**Formation energy and mean nearest-neighbour distance of crystals of space group P2_1/m**

Each of the 9 crystals of space group P2_1/m in the table was calculated with PBEsol in VASP, and the columns give the formation energy and mean nearest-neighbour distance that came out.

| crystal | formation energy (eV/atom) | mean nearest-neighbour distance (Å) |
|---|---|---|
| MgCd3S4 | -0.7630 | 2.66 |
| CdSb2 | 0.0646 | 2.96 |
| TaNb3N4 | -1.2013 | 2.13 |
| Sb2TeSeS | -0.2089 | 2.75 |
| BaSb2 | -0.7350 | 3.11 |
| PtTeSe | -0.3988 | 2.58 |
| Al2AsP | -0.2192 | 2.37 |
| CuSnO2 | -0.9232 | 1.97 |
| LaScO3 | -3.5560 | 2.09 |

There is a tendency in the table: a higher formation energy mostly comes with a larger mean nearest-neighbour distance. Compare Sb2TeSeS with BaSb2. Although Sb2TeSeS has a higher formation energy (-0.2089 eV/atom versus -0.7350 eV/atom), its mean nearest-neighbour distance is smaller (2.75 Å versus 3.11 Å). The formation energy spans the range from -3.5560 eV/atom for LaScO3 to 0.0646 eV/atom for CdSb2.